Calculated effective electron mass and formation energy of crystals of space group P2

The values in the table below are the effective electron mass and formation energy of 12 crystals of space group P2, calculated with r2SCAN using the unnamed code.

| crystal | electron mass (mₑ) | formation energy (eV/atom) |
|---|---|---|
| Zr2Si3GeO12 | 1.049 | −2.960 |
| SiSn3O8 | 0.245 | −2.032 |
| Hg6TeSe3S2 | 0.365 | −0.194 |
| HfSiSn2O8 | 0.344 | −2.493 |
| Al2Ga2SbAs2P | 0.140 | −0.448 |
| HfTi2SnO8 | 1.356 | −3.030 |
| SiGeO4 | 0.509 | −2.381 |
| SiSn2PbO8 | 0.206 | −1.772 |
| Hf3SnS8 | 0.613 | −1.375 |
| SiGeSn2O8 | 0.262 | −2.050 |
| Cd6TeSe3S2 | 0.090 | −0.643 |
| TiSiO4 | 1.792 | −3.073 |

The effective electron mass ranges from 0.090 mₑ for Cd6TeSe3S2 up to 1.792 mₑ for TiSiO4. The formation energy and the effective electron mass broadly run against each other here, so that a higher formation energy usually comes with a smaller effective electron mass. Hg6TeSe3S2 and SiSn2PbO8 go against the trend. With a formation energy of −0.194 eV/atom, Hg6TeSe3S2 lies above SiSn2PbO8 at −1.772 eV/atom, while its effective electron mass is larger, at 0.365 mₑ against 0.206 mₑ. The same happens with Hf3SnS8 and HfSiSn2O8. At −1.375 eV/atom, Hf3SnS8 has a higher formation energy than HfSiSn2O8 (−2.493 eV/atom), but its effective electron mass (0.613 mₑ) is still larger than that of HfSiSn2O8 (0.344 mₑ).